The table lists mean nearest-neighbour distance and density for 10 crystals that contain aluminium, calculated with PBEsol in the unnamed plane-wave code. Mean atomic mass is fixed by the formula and is not a calculated quantity.

```
crystal	mean nearest-neighbour distance (Å)	mean atomic mass (u)	density (g/cm³)
Ti6Ta5NbAl12 (I4/mmm)	2.80	67.0	6.92
AlIn2SbAs2 (P3m1)	2.61	88.0	5.15
NbAlCu2 (P4/mmm)	2.57	61.7	7.53
Al4CoIr2 (R-3m)	2.50	78.8	9.20
AlIn2Fe3Co6 (Immm)	2.45	64.8	8.82
MgTi6AlC2 (P4/mmm)	2.25	36.3	4.13
Sc3AlN4 (R-3m)	2.17	27.2	4.33
AlInS2O (C2)	2.16	44.4	4.56
Ti3AlO6 (R3)	1.94	26.7	4.51
Al2GaInCu4O8 (C2/m)	1.88	38.8	5.82
```

The highest density belongs to Al4CoIr2, at 9.20 g/cm³. The lowest belongs to MgTi6AlC2, at 4.13 g/cm³. Crystals with a higher density mostly have a higher mean atomic mass as well. NbAlCu2 and AlIn2SbAs2 depart from this. The density of NbAlCu2 is higher (7.53 g/cm³ against 5.15 g/cm³), but its mean atomic mass is lower (61.7 u against 88.0 u). The density of AlIn2SbAs2 is below that of NbAlCu2 while its mean atomic mass is higher. Density is mean atomic mass divided by volume per atom, and the atoms of AlIn2SbAs2 take up more room (28.403 Å³ against 13.622 Å³). The same departure occurs for Ti3AlO6 relative to MgTi6AlC2: with density at 4.51 g/cm³ against 4.13 g/cm³, the mean atomic mass of Ti3AlO6 is lower, at 26.7 u against 36.3 u. MgTi6AlC2 has heavier atoms than Ti3AlO6 yet the lower density. With density equal to mean atomic mass over volume per atom, the explanation is the space each atom of MgTi6AlC2 occupies, 14.578 Å³ against 9.806 Å³.